The following table reports the density of states near the Fermi level, maximum shift of a host atom and outward shift of the neighbours of 7 point defects in crystals that contain molybdenum. All values were computed at the LDA level with Quantum ESPRESSO 7.5.

```
crystal	crystal structure	defect	DOS within 0.4 eV of the Fermi level (states/eV per atom)	max. shift of a host atom (Å)	mean outward shift of neighbours (Å)
MoN	P6_3/mmc	N vacancy, cell of 31 atoms	0.410	0.1	0.00
Mo3Ge	Pm-3n	Mo vacancy, cell of 31 atoms	0.521	0.1	-0.04
Nb2W2Mo	I4/mmm	Mo-on-Nb antisite, cell of 25 atoms	0.495	0.0	-0.02
TiAlMoC	P-6m2	Al-on-Mo antisite, cell of 32 atoms	0.459	0.0	0.01
MoSiGe	I4mm	Ge-on-Mo antisite, cell of 27 atoms	0.272	0.1	0.06
WMoSi3Ge	P4mm	Si-on-W antisite, cell of 24 atoms	0.283	0.1	0.02
TaMoN2	P-3m1	Ta vacancy, cell of 35 atoms	0.311	0.1	0.02
```

The density of states near the Fermi level is highest for the Mo vacancy in Mo3Ge (0.521 states/eV per atom) and lowest for the Ge-on-Mo antisite in MoSiGe (0.272 states/eV per atom). For most of the crystals, a higher density of states near the Fermi level goes together with a smaller outward shift of the neighbours. Not all crystals follow this pattern. The density of states near the Fermi level is higher for the Al-on-Mo antisite in TiAlMoC (0.459 states/eV per atom) than for the N vacancy in MoN (0.410 states/eV per atom), whereas the outward shift of the neighbours of the Al-on-Mo antisite in TiAlMoC (0.01 Å) is larger than that of the N vacancy in MoN (0.00 Å).